**Crystals of space group P-3m1 compared by longitudinal speed of sound and volume per atom**

The following 7 crystals of space group P-3m1 were calculated with SevenNet-0, using SevenNet. For each crystal the table shows the longitudinal speed of sound and volume per atom.

```json
[
  {"crystal": "Ba2SrTi3O9", "longitudinal speed of sound (km/s)": 7.223, "volume per atom (Å³)": 12.851},
  {"crystal": "Mo4BP2C", "longitudinal speed of sound (km/s)": 6.908, "volume per atom (Å³)": 12.862},
  {"crystal": "ZrHfN2", "longitudinal speed of sound (km/s)": 6.241, "volume per atom (Å³)": 11.990},
  {"crystal": "Sr3Hf2NbO9", "longitudinal speed of sound (km/s)": 6.132, "volume per atom (Å³)": 14.038},
  {"crystal": "Ba2CoCuO6", "longitudinal speed of sound (km/s)": 4.066, "volume per atom (Å³)": 13.990},
  {"crystal": "SrPb2F6", "longitudinal speed of sound (km/s)": 3.846, "volume per atom (Å³)": 17.568},
  {"crystal": "Bi2O3", "longitudinal speed of sound (km/s)": 3.789, "volume per atom (Å³)": 15.687}
]
```

The longitudinal speed of sound and the volume per atom tend to move in opposite directions here: a higher longitudinal speed of sound usually comes with a smaller volume per atom. Compare Ba2SrTi3O9 with ZrHfN2. Although Ba2SrTi3O9 has the higher longitudinal speed of sound (7.223 km/s versus 6.241 km/s), its volume per atom of 12.851 Å³ is larger than the 11.990 Å³ of ZrHfN2. The volume per atom ranges from 11.990 Å³ for ZrHfN2 to 17.568 Å³ for SrPb2F6. Keep in mind that these calculations say nothing about whether each crystal can be made. Some of them are known only from calculations.